**Films that contain titanium: computed surface energy and mean nearest-neighbour distance**

For 12 films that contain titanium, the surface energy and mean nearest-neighbour distance were obtained from PBE calculations carried out in Quantum ESPRESSO, and the results are compiled below.

| crystal | crystal structure | film | surface energy (J/m²) | mean nearest-neighbour distance (Å) |
|---|---|---|---|---|
| TiTaO4(010) | Cmmm | 10.2 Å | 0.45 | 1.966 |
| ZrTiO4(100) | I-4m2 | 3.9 Å | 0.54 | 1.910 |
| HfTiO4(001) | P2/c | 5.1 Å | 1.04 | 1.925 |
| NaTiO2(11-20) | R-3m | 6.0 Å | 1.08 | 2.042 |
| HfTi3N4(110) | P4/mmm | 10.9 Å | 1.22 | 2.086 |
| ZrTiN2(100) | C2/m | 6.7 Å | 1.26 | 2.127 |
| TiCu2Mo(100) | Pmn2_1 | 8.8 Å | 1.62 | 2.506 |
| Ti2N(001) | I4_1/amd | 8.9 Å | 1.90 | 2.062 |
| Ti2CN(10-10) | P-3m1 | 5.2 Å | 2.30 | 2.054 |
| Ti3NbAl2C2(11-20) | P3m1 | 6.1 Å | 2.44 | 2.217 |
| Zr2Ti3N5(100) | C2/m | 18.0 Å | 2.55 | 2.095 |
| TiTaW2(010) | Cmm2 | 6.9 Å | 2.67 | 2.722 |

Crystals with a larger mean nearest-neighbour distance tend to show a higher surface energy as well. An exception is provided by ZrTiN2(100) and Ti2CN(10-10): ZrTiN2(100) has the larger mean nearest-neighbour distance (2.127 Å against 2.054 Å), yet its surface energy is lower (1.26 J/m² against 2.30 J/m²).